## Calculated minimum optical phonon frequency, elastic constant C33 and elastic constant C44 for a set of crystals of space group P4/mmm

The following table presents the minimum optical phonon frequency, elastic constant C33 and elastic constant C44 of 16 crystals of space group P4/mmm, as calculated with PET-OMAD-S using UPET.

| crystal | min. optical phonon at Γ (cm⁻¹) | C33 (GPa) | C44 (GPa) |
|---|---|---|---|
| Sr2ScVO6 | -350.87 | 319.1 | 71.85 |
| HfGeN2 | -121.38 | 423.2 | 57.38 |
| TaNbRu6 | 114.70 | 384.6 | 161.60 |
| NbCu | 170.86 | 247.6 | 95.66 |
| YSc2AlN4 | -186.89 | 397.7 | 137.11 |
| RbCu4S3 | 55.19 | 59.5 | 19.73 |
| CoRuSi2 | 128.10 | 430.2 | 94.28 |
| Cs2YAgI6 | 13.78 | 16.5 | 3.28 |
| Cs2GeSnCl6 | -130.37 | 60.2 | 7.67 |
| Nb2CuRu | 130.01 | 189.1 | 74.53 |
| LaAu3 | -37.32 | 149.9 | 18.47 |
| TaRh | 140.42 | 380.7 | 95.72 |
| TiAlMo2 | 152.18 | 321.8 | 48.33 |
| Ga2TeS | -112.08 | 113.1 | 23.40 |
| LuYIn6 | 65.32 | 90.3 | 29.39 |
| GaAlN2 | 231.53 | 367.5 | 235.60 |

In general, the elastic constant C33 tends to be higher where the elastic constant C44 is higher. One deviation concerns GaAlN2 and CoRuSi2. The elastic constant C44 is higher for GaAlN2, at 235.60 GPa against 94.28 GPa, but the elastic constant C33 of GaAlN2, 367.5 GPa, is lower than that of CoRuSi2, 430.2 GPa. The highest elastic constant C33 in the table belongs to CoRuSi2, with 430.2 GPa. The lowest elastic constant C33 is that of Cs2YAgI6, with 16.5 GPa.

In the table of phonon frequencies, a negative value denotes an imaginary frequency, which indicates that the structure is not stable in this form.